Calculated distance to the site's neighbours and change in volume per atom for point defects in crystals that contain indium

We ran r2SCAN+rVV10 calculations in the unnamed plane-wave code for 16 point defects in crystals that contain indium. The table shows the resulting distance to the site's neighbours and change in volume per atom.

| crystal | crystal structure | defect | mean distance to neighbours (Å) | change in volume (%) |
|---|---|---|---|---|
| ScGa2InO6 | P-3m1 | Pb-doped, cell of 30 atoms | 2.1886 | 5.002 |
| GaIn5N6 | P31m | Pb-doped, cell of 36 atoms | 2.2609 | 1.247 |
| Mg2InAgTe4 | I-42m | Pb-doped, cell of 40 atoms | 2.9954 | 1.043 |
| CuInS2 | I-42d | Ag-doped, cell of 32 atoms | 2.4855 | −0.734 |
| InAgO2 | R-3m | Sn-doped, cell of 28 atoms | 2.0913 | 0.714 |
| AlGa2In3N6 | Cm | Hg-doped, cell of 36 atoms | 2.2481 | 2.201 |
| InS | Pnnm | 6.25% Pb | 2.7942 | −0.729 |
| Ga3In4AsP6 | Cm | Sn-doped, cell of 28 atoms | 2.6699 | 2.538 |
| Ga3InP4 | Amm2 | Zn-doped, cell of 32 atoms | 2.3304 | −1.880 |
| AgInTe2 | I-42d | Pb-doped, cell of 32 atoms | 2.9900 | 1.247 |
| InCuSe2 | I-42d | 10% Be | 2.2746 | −0.028 |
| ScAl2In3N6 | P31m | Hg-doped, cell of 36 atoms | 2.2415 | 0.384 |
| InSb | zinc blende | As-doped, cell of 32 atoms | 2.6716 | −1.245 |
| In4CuAg3Te8 | P-4 | Bi-doped, cell of 32 atoms | 2.7951 | 0.221 |
| In2O3 | R-3c | Sn-doped, cell of 40 atoms | 2.1054 | 0.565 |
| InN | wurtzite | Y-doped, cell of 48 atoms | 2.2346 | 0.635 |

The table shows no clear link between distance to the site's neighbours and change in volume per atom.